**Band gaps, crystals of three elements**

This table gives 13 crystals of three elements with their band gaps, calculated in VASP with HSE06. The input structures are PBE relaxed structures. The mean atomic mass column comes from the formula, not from the calculations.

```
crystal           structure  mean atomic mass (u)  band gap (eV)
TiWO5                  I4mm                 44.53           1.88
KZnF3      cubic perovskite                 32.29           6.09
Mg2ZnO3                Immm                 27.00           4.46
Li5Br4Cl             I4/mmm                 38.98           6.30
Al3InP4                 R3m                 39.96           1.90
BaMoO3     cubic perovskite                 56.26           0.00
Rb2Pd3Te4              Fddd                111.18           1.24
Mg3ZnO4               Pm-3m                 25.29           3.92
Bi8Te3Se3              C2/m                163.68           0.00
ZnSnO3                  R3c                 46.42           2.68
Ca3MgO4               Pm-3m                 26.07           4.84
GaIn2Sb3               P3m1                110.77           0.00
Al5AsP4                 R3m                 33.37           2.02
```

Mean band gap: 4.29 eV for the 4 crystals that contain zinc, 2.02 eV for the others. A higher mean atomic mass generally goes with a smaller band gap here, though not in every case. Li5Br4Cl and Mg3ZnO4 go against this: Li5Br4Cl has the higher mean atomic mass (38.98 u against 25.29 u) but the larger band gap (6.30 eV against 3.92 eV).